For 8 crystals that contain hafnium, the table gives the volume per atom and density as SevenNet-0 calculations in SevenNet 0.13.0 yield them. Unlike the other columns, the mean atomic mass needs no calculation, since the formula fixes it.

```
crystal             mean atomic mass (u)  volume per atom (Å³)  density (g/cm³)
HfTe (WC type)                    153.05                 23.42            10.85
HfTiSe4 (Pm)                       90.37                 22.12             6.78
ZrHf2Al (Pmm2)                    118.80                 21.04             9.38
HfTiIn2Si2 (P-3m1)                 85.36                 18.79             7.54
HfRu5 (F-43m)                     113.97                 15.37            12.31
HfO2 (I4_1/amd)                    70.16                 14.23             8.19
NaHf2HO5 (Cm)                      51.22                 12.87             6.61
HfZnO2F2 (R3m)                     52.31                 11.65             7.46
```

- The volume per atom and the mean atomic mass mostly rise together in this table.
- Compare HfTiSe4 with ZrHf2Al: the volume per atom of HfTiSe4, 22.12 Å³, exceeds that of ZrHf2Al, 21.04 Å³, yet the mean atomic mass of HfTiSe4, 90.37 u, is lower than the 118.80 u of ZrHf2Al.
- Averaged over the 3 crystals that contain oxygen, the volume per atom comes to 12.92 Å³, compared with 20.15 Å³ for the rest.